# On the density of states near the Fermi level and change in volume per atom of cadmium-doped crystals

Calculations with r2SCAN in the unnamed code yield the density of states near the Fermi level and change in volume per atom for 8 cadmium-doped crystals. These values make up the table.

```
crystal	crystal structure	defect	DOS within 0.4 eV of the Fermi level (states/eV per atom)	change in volume (%)
Cu2GeS3	Imm2	Cd-doped, cell of 30 atoms	0.128	3.2
TaZnB4	Pmmm	Cd-doped, cell of 24 atoms	0.171	2.5
Al	fcc	Cd-doped, cell of 27 atoms	0.353	1.6
MoP	WC type	Cd-doped, cell of 36 atoms	0.367	1.9
WN	WC type	Cd-doped, cell of 36 atoms	0.373	2.0
GaIn3Te4	P-1	Cd-doped, cell of 32 atoms	0.376	-0.5
ScGaInSb3	I4mm	Cd-doped, cell of 30 atoms	0.425	-0.5
ZnPb	CsCl type	Cd-doped, cell of 32 atoms	0.439	1.0
```

Where the change in volume per atom is larger, the density of states near the Fermi level is usually lower. Compare Cd-doped WN with Cd-doped Al. The change in volume per atom is 2.0 % for Cd-doped WN and 1.6 % for Cd-doped Al. The density of states near the Fermi level, however, is 0.373 states/eV per atom for Cd-doped WN and 0.353 states/eV per atom for Cd-doped Al, so it is higher for Cd-doped WN.